## On the reflectances at 589 nm of crystals of two elements

We calculated the reflectances at 589 nm of 7 crystals of two elements with mBJ in VASP. The table reports the results. The crystal structures had been relaxed beforehand with a different method, HSE06. The formula alone fixes the mean atomic mass listed in the table.

```json
[
  {"crystal": "BeO (P4_2/mnm)", "mean atomic mass (u)": 13, "reflectance at 589 nm (%)": 4.96},
  {"crystal": "Ta2O5 (C2/m)", "mean atomic mass (u)": 63, "reflectance at 589 nm (%)": 7.92},
  {"crystal": "ZnS (P6_3mc)", "mean atomic mass (u)": 49, "reflectance at 589 nm (%)": 14.23},
  {"crystal": "SiC (zinc blende)", "mean atomic mass (u)": 20, "reflectance at 589 nm (%)": 18.55},
  {"crystal": "SiC (P3m1)", "mean atomic mass (u)": 20, "reflectance at 589 nm (%)": 18.64},
  {"crystal": "BAs (zinc blende)", "mean atomic mass (u)": 43, "reflectance at 589 nm (%)": 26.32},
  {"crystal": "FeSi (P2_13)", "mean atomic mass (u)": 42, "reflectance at 589 nm (%)": 51.05}
]
```

Of all crystals in the table, FeSi has the highest reflectance at 589 nm, at 51.05 %. The lowest reflectance at 589 nm belongs to BeO, at 4.96 %. No clear trend links the mean atomic mass to the reflectance at 589 nm here. Of the crystals in the table, 3 contain silicon. Their reflectance at 589 nm averages 29.41 %, against 13.36 % for the others.